## Computed values: formation energies of crystals of four elements

CP2K was used with PBE to calculate the formation energies of 10 crystals of four elements. The table gives the results. Unlike the other columns, the mean atomic mass is fixed by the formula. It was not calculated.

| crystal | structure | mean atomic mass (u) | formation energy (eV/atom) |
|---|---|---|---|
| Al3In3Sb4As2 | Cm | 88.52 | −0.19 |
| Ga3In2SbAs4 | Cm | 86.03 | −0.27 |
| Cs3Rb3Br2O2 | Fmmm | 84.69 | −1.28 |
| HfTi2WSi4 | Pm | 71.30 | −0.57 |
| K6TaNbSe8 | R3 | 71.26 | −1.14 |
| BaCaAl4Ga4 | Cmmm | 56.42 | −0.35 |
| TiCo6Si3Ge3 | P3m1 | 54.12 | −0.32 |
| KNb2BiO6 | Pmm2 | 52.99 | −2.08 |
| LiNbWO6 | R3 | 42.19 | −2.42 |
| Ca6SiGeO2 | Imm2 | 37.32 | −1.47 |

Crystals with a higher mean atomic mass mostly have a higher formation energy as well. Check Cs3Rb3Br2O2 and TiCo6Si3Ge3 for yourself. Cs3Rb3Br2O2 has the higher mean atomic mass (84.69 u, against 54.12 u for TiCo6Si3Ge3), yet its formation energy (−1.28 eV/atom) is lower than that of TiCo6Si3Ge3 (−0.32 eV/atom).

Ga3In2SbAs4 and Cs3Rb3Br2O2 have nearly the same mean atomic mass, 86.03 u and 84.69 u. Their formation energy differs clearly, −0.27 eV/atom against −1.28 eV/atom. The formation energy is highest for Al3In3Sb4As2 and lowest for LiNbWO6. The values are −0.19 eV/atom and −2.42 eV/atom. The calculations cover crystals that may not all be makeable. Some exist only on paper.